Calculated volume per atom and density of crystals that contain nitrogen

The table gives volume per atom and density for 7 crystals that contain nitrogen, calculated with r2SCAN in VASP 6.6.1. The mean atomic mass comes from the formula, not from the calculations.

```
crystal           volume per atom (Å³)  density (g/cm³)  mean atomic mass (u)
B2AsN (P3m1)                      9.79              4.7                  27.6
ZrNbN2 (P4/nmm)                  11.42              7.7                  53.0
Ta2NbV3N6 (P-6)                  10.49              9.1                  57.6
HfTiNbN3 (Imm2)                  10.67              9.4                  60.2
Zr3HfN4 (P-3m1)                  11.93              8.8                  63.5
Nb2AsN (Pc)                      15.39              7.4                  68.7
TiVW2N2 (C222_1)                 11.52             11.9                  82.4
```

- The smallest volume per atom is that of B2AsN, 9.79 Å³. The largest is that of Nb2AsN, 15.39 Å³.
- As a rule, though with exceptions, a crystal with a higher mean atomic mass here also has a larger volume per atom.
- Ta2NbV3N6 and ZrNbN2 are an exception. The mean atomic mass of Ta2NbV3N6, 57.6 u, exceeds that of ZrNbN2, 53.0 u, yet the volume per atom of Ta2NbV3N6 is smaller: 10.49 Å³ against 11.42 Å³.